None of the values below were measured. The density of states near the Fermi level, change in volume per atom and substitution energy of these 8 aluminium-doped crystals were calculated with r2SCAN in the unnamed plane-wave code.

| crystal | crystal structure | defect | DOS within 0.4 eV of the Fermi level (states/eV per atom) | change in volume (%) | substitution energy (eV) |
|---|---|---|---|---|---|
| GeSn2C | Cm | Al-doped, cell of 36 atoms | 0.1 | -1.6 | -0.919 |
| MnCo2Ge | Heusler | Al-doped, cell of 32 atoms | 0.4 | -0.2 | -0.489 |
| CoSn2 | I4/mcm | Al-doped, cell of 24 atoms | 0.5 | -1.6 | -0.422 |
| Cd4TeS3 | R-3m | Al-doped, cell of 32 atoms | 0.1 | -0.3 | -0.299 |
| NiPtIr2Si4 | Pm | Al-doped, cell of 32 atoms | 0.2 | 0.4 | -0.111 |
| Ti4Si5Ge3 | C2 | Al-doped, cell of 36 atoms | 0.4 | 0.1 | -0.023 |
| Ti2GaN | P6_3/mmc | Al-doped, cell of 32 atoms | 0.4 | 0.2 | 0.178 |
| HfTiSi2 | Pmn2_1 | Al-doped, cell of 32 atoms | 0.3 | 0.8 | 0.743 |

- On average, the change in volume per atom comes to 0.4 % for the 3 crystals that contain silicon, and to -0.7 % for the rest.
- By and large, the higher the substitution energy, the larger the change in volume per atom.
- Not every pair fits. With a substitution energy of -0.422 eV, Al-doped CoSn2 is ahead of Al-doped MnCo2Ge at -0.489 eV, but its change in volume per atom of -1.6 % is smaller than the -0.2 % of Al-doped MnCo2Ge.

Energies of the defects, all neutral, are given for atoms exchanged with the pure elements.